# Calculated mean nearest-neighbour distance and effective hole mass of crystals that contain indium

The table lists 15 crystals that contain indium with their mean nearest-neighbour distance and effective hole mass, calculated with LDA in CP2K.

| crystal | structure | mean nearest-neighbour distance (Å) | hole mass (mₑ) |
|---|---|---|---|
| ScAlGaInN4 | Cm | 2.109 | 0.594 |
| Ga3InP4 | P-4m2 | 2.369 | 0.181 |
| ScInN2 | P-4m2 | 2.094 | 1.064 |
| Al2InSbP2 | I-4m2 | 2.452 | 0.210 |
| Al2InP3 | I-4m2 | 2.383 | 0.280 |
| ScInSiSnO7 | P1 | 1.806 | 3.176 |
| In2SeS | P-6m2 | 2.567 | 0.137 |
| YAl2Ga2InSb6 | Cm | 2.665 | 0.132 |
| Sc2Al2InN5 | C2/m | 2.101 | 0.534 |
| In2SeS | P2_1/m | 2.591 | 0.234 |
| Y2ScInN4 | Pmmm | 2.310 | 0.409 |
| ScGa2InO6 | P-3m1 | 1.967 | 2.225 |
| VInPb2O6 | Pmm2 | 1.946 | 0.573 |
| InP | zinc blende | 2.529 | 0.101 |
| Ga2In4AsP5 | Cm | 2.412 | 0.116 |

The mean nearest-neighbour distance ranges from 1.806 Å for ScInSiSnO7 to 2.665 Å for YAl2Ga2InSb6. A tendency is seen for the mean nearest-neighbour distance to be smaller in crystals whose effective hole mass is larger. Against the tendency, the mean nearest-neighbour distance of In2SeS (P2_1/m) is larger than that of Ga2In4AsP5 (2.591 Å against 2.412 Å), although In2SeS (P2_1/m) has the larger effective hole mass (0.234 mₑ against 0.116 mₑ). A further exception is found for ScInN2 and VInPb2O6: ScInN2 has the larger effective hole mass (1.064 mₑ against 0.573 mₑ), yet its mean nearest-neighbour distance is larger than that of VInPb2O6 (2.094 Å against 1.946 Å).